# Maximum atomic spin moments of crystals of three elements

For 11 crystals of three elements, we calculated the maximum atomic spin moments with PBEsol, using GPAW. The results are collected in the table below. All structures used here were relaxed beforehand with PBE. The mean atomic mass is given for reference and follows from the formula, not from the calculations.

```
crystal	max. spin moment of an atom (μB)	mean atomic mass (u)
CoCu6Pt (P-6m2)	1.527	79.4
Hf3Fe8W (P3m1)	1.657	97.2
Hf3TaFe8 (P3m1)	1.719	96.9
Fe2CoNi (P-6m2)	2.374	57.3
Ta3Fe3S8 (R-3m)	2.470	69.1
MnIn4Cu (I422)	2.583	96.3
Fe2Co21B6 (Fm-3m)	2.743	48.8
TiFe2Pd (P4mm)	2.789	66.5
Fe5Pd3Pt2 (R-3m)	3.057	98.9
MnCdTe2 (I-42d)	4.226	105.6
MgMn2F6 (P-3m1)	4.491	27.6
```

The largest maximum atomic spin moment in the table belongs to MgMn2F6 (4.491 μB), and the smallest to CoCu6Pt (1.527 μB). No systematic connection between the maximum atomic spin moment and the mean atomic mass is apparent in these results. A mean maximum atomic spin moment of 3.767 μB is found for the 3 crystals that contain manganese, compared with 2.292 μB for the rest.